In the table, calculated values of the effective electron mass and minimum direct gap are given for 10 crystals that contain germanium. The calculations were performed with GPAW 26.7.0 at the LDA level. The crystal structures had been relaxed beforehand with PBE.

| crystal | structure | electron mass (mₑ) | minimum direct gap (eV) |
|---|---|---|---|
| Zr2SiGeO8 | Cmmm | 0.42 | 1.101 |
| Li8TiGeO8 | Amm2 | 0.92 | 4.348 |
| GeO2 | P6_322 | 0.55 | 3.136 |
| Ge2Sn2Te3Se | Cm | 0.21 | 0.432 |
| SiGeO4 | P2_1 | 0.58 | 3.873 |
| Ge2TeS | Pm | 0.26 | 0.439 |
| Si5GeC6 | P3m1 | 0.45 | 3.043 |
| WGeO5 | I4mm | 1.05 | 1.834 |
| Zr2GeO6 | C2 | 0.67 | 4.432 |
| HfGeO4 | Pmmn | 0.34 | 1.597 |

The extremes of the minimum direct gap are given by Zr2GeO6 with 4.432 eV at the upper end and by Ge2Sn2Te3Se with 0.432 eV at the lower end. A tendency is observed for the minimum direct gap to be larger where the effective electron mass is larger.

A departure from this tendency is seen for WGeO5 and SiGeO4. Although the effective electron mass of WGeO5 (1.05 mₑ) is larger than that of SiGeO4 (0.58 mₑ), its minimum direct gap is smaller, at 1.834 eV against 3.873 eV. Averaged over the 7 crystals that contain oxygen, the minimum direct gap is 2.903 eV. For the remaining crystals, the average is 1.305 eV.